The table lists density and volume per atom for 11 crystals that contain cadmium, calculated with MACE-MPA-0+D3(BJ) in MACE. Mean atomic masses come from the formulas, not from the calculations.

```
crystal        structure  mean atomic mass (u)  density (g/cm³)  volume per atom (Å³)
Mg2ZnCdO4             Pm                    36            4.646                 12.97
MgZnCd2O4           P3m1                    47            5.530                 14.21
Cs2CdSeSO6           R3m                    53            4.763                 18.55
MgZnCd2S4             Cm                    55            3.999                 22.98
MgZnCd2S4           P3m1                    55            3.984                 23.07
BeCd2HgS4           Pmm2                    70            5.331                 21.91
In2CdSe2S2            C2                    81            4.947                 27.05
Zn4Cd4Te7S            Cm                   102            5.594                 30.36
CdHgSeS             Pmm2                   106            6.412                 27.45
Cd2Hg2TeSe2S        Cmm2                   118            6.587                 29.73
Cd4Hg4Te3Se4S       Imm2                   124            6.639                 31.00
```

Volume per atom ranges from 12.97 Å³ for Mg2ZnCdO4 to 31.00 Å³ for Cd4Hg4Te3Se4S. The mean atomic mass and the volume per atom tend to rise together: a higher mean atomic mass mostly comes with a larger volume per atom. BeCd2HgS4 does not fit this trend. Its mean atomic mass is higher than that of MgZnCd2S4 (P3m1) (70 u against 55 u), yet its volume per atom is smaller (21.91 Å³ against 23.07 Å³).

Whether each of these crystals can be made is beyond what these calculations show. Some are known only on paper.